### Computed minimum direct gaps for crystals of four elements

Using HSEsol as implemented in the unnamed code, we computed the minimum direct gaps of 17 crystals of four elements. The table below summarizes these values. All structures had previously been relaxed with PBE, a different method from the one used for the properties. Unlike the other columns, the mean atomic mass comes from the formula rather than from the calculations.

| crystal | minimum direct gap (eV) | mean atomic mass (u) |
|---|---|---|
| Pb4Te2SeS (P2/m) | 1.0 | 149.4 |
| Au2BiSbSe4 (Cc) | 1.7 | 130.1 |
| CdHgTeSe (P3m1) | 0.2 | 129.9 |
| KBa4Sb3O (I4/mcm) | 1.7 | 107.7 |
| SrHgPBr (Pmm2) | 1.6 | 99.8 |
| Ba2HfPbO6 (P4/mmm) | 1.7 | 75.6 |
| GaInAsP (I2_12_12_1) | 1.0 | 72.6 |
| Zn5TeSe3S (Imm2) | 1.8 | 72.3 |
| Cu2HgSnS4 (I-4) | 0.5 | 71.8 |
| ZrTiPb2O6 (P4/mmm) | 2.9 | 64.9 |
| AlInAsP (R3m) | 1.7 | 61.9 |
| AlGa2In3N6 (Cm) | 1.6 | 49.6 |
| ScGaInN3 (C2/c) | 2.6 | 45.3 |
| BaSc2ZrO6 (R32) | 4.4 | 41.4 |
| LuYAl2O6 (I-42m) | 5.4 | 41.4 |
| Zr2TiSnO8 (I-42m) | 3.6 | 39.8 |
| Si2GeSnO8 (Cmmm) | 4.0 | 31.3 |

The values of the minimum direct gap span from 0.2 eV, found for CdHgTeSe, to 5.4 eV, found for LuYAl2O6. Crystals with a larger minimum direct gap tend to have a lower mean atomic mass. An exception is Au2BiSbSe4: its minimum direct gap is larger than that of Cu2HgSnS4 (1.7 eV against 0.5 eV), yet its mean atomic mass is higher (130.1 u against 71.8 u). Zn5TeSe3S and AlGa2In3N6 likewise do not follow the pattern: with a minimum direct gap of 1.8 eV, Zn5TeSe3S lies above AlGa2In3N6 at 1.6 eV, but the mean atomic mass of Zn5TeSe3S, 72.3 u, is higher than the 49.6 u found for AlGa2In3N6. For the 7 crystals that contain oxygen, the mean minimum direct gap comes to 3.4 eV, against 1.4 eV for all others.